The table below lists maximum atomic spin moment and change in volume per atom for 7 point defects in crystals that contain antimony, calculated with r2SCAN in the unnamed code.

\begin{tabular}{lrrrr}
\hline
crystal & crystal structure & defect & max. spin moment of an atom (μB) & change in volume (\%) \\
\hline
GdSb & rock salt & 6.25\% Mg & 7.13 & 0.3 \\
ZrHf2Ni4Sb4 & I-42m & Co-doped, cell of 44 atoms & 1.09 & 0.1 \\
CaSb2O6 & P-31m & 2.08\% N & 0.71 & 0.3 \\
Al6Sb3AsP2 & Pmm2 & Ru-doped, cell of 48 atoms & 0.61 & -0.4 \\
Ni9Sn2Sb & P4/mmm & Fe-doped, cell of 48 atoms & 2.78 & 0.4 \\
GaSb & zinc blende & 3.7\% Ta & 1.20 & 0.6 \\
PbSb2S3O3 & Cm & Ge-doped, cell of 27 atoms & 0.36 & -0.3 \\
\hline
\end{tabular}

On the whole, the change in volume per atom rises with the maximum atomic spin moment: where the maximum atomic spin moment is larger, the change in volume per atom is mostly larger too. The tendency does not hold for GdSb with 6.25% Mg and GaSb with 3.7% Ta. Although GdSb with 6.25% Mg has the larger maximum atomic spin moment, 7.13 μB compared with 1.20 μB, its change in volume per atom of 0.3 % is smaller than the 0.6 % of GaSb with 3.7% Ta. The change in volume per atom is largest for GaSb with 3.7% Ta, with 0.6 %, and smallest for Ru-doped Al6Sb3AsP2, with -0.4 %.